Density of states near the Fermi level and change in volume per atom of point defects in crystals that contain hafnium from calculation

For 9 point defects in crystals that contain hafnium, the density of states near the Fermi level and change in volume per atom were calculated with PBEsol using the unnamed code and are given below.

| crystal | crystal structure | defect | DOS within 0.4 eV of the Fermi level (states/eV per atom) | change in volume (%) |
|---|---|---|---|---|
| Hf2Au | I4/mmm | Ti-doped, −0.75% biaxial strain in the (001) plane, cell of 27 atoms | 0.501 | −0.61 |
| HfTi2CN2 | Imm2 | Fe-doped, cell of 30 atoms | 0.357 | −0.02 |
| Hf2Cu | I4/mmm | 5.56% Zr, −0.8% biaxial strain in the (001) plane | 0.590 | 0.05 |
| Hf5Si3 | P6_3/mcm | 5% Zr | 0.485 | 0.23 |
| HfTiIr2Si4 | Pm | 12.5% Zn, +2% biaxial strain in the (001) plane | 0.505 | 0.34 |
| ZrHf4Ti2IrSi8 | Pm | 12.5% Na | 0.409 | 0.55 |
| Hf2Ti3CN4 | R-3m | 8.33% B | 0.321 | 1.11 |
| ZrHfN2 | P4/mmm | 25% Pb, +1% biaxial strain in the (001) plane | 0.294 | 2.49 |
| Hf2CN | R-3m | 25% P | 0.248 | 5.33 |

Of the crystals listed, Hf2Cu with 5.56% Zr has the highest density of states near the Fermi level (0.590 states/eV per atom) and Hf2CN with 25% P the lowest (0.248 states/eV per atom). As a tendency, the change in volume per atom is smaller for the crystals with a higher density of states near the Fermi level.

HfTiIr2Si4 with 12.5% Zn and Fe-doped HfTi2CN2 run against this tendency. The density of states near the Fermi level is 0.505 states/eV per atom for HfTiIr2Si4 with 12.5% Zn and 0.357 states/eV per atom for Fe-doped HfTi2CN2, but the change in volume per atom of HfTiIr2Si4 with 12.5% Zn, 0.34 %, is larger than that of Fe-doped HfTi2CN2, −0.02 %. Averaged over the 4 crystals that contain nitrogen, the density of states near the Fermi level is 0.305 states/eV per atom, compared with 0.498 states/eV per atom for the rest.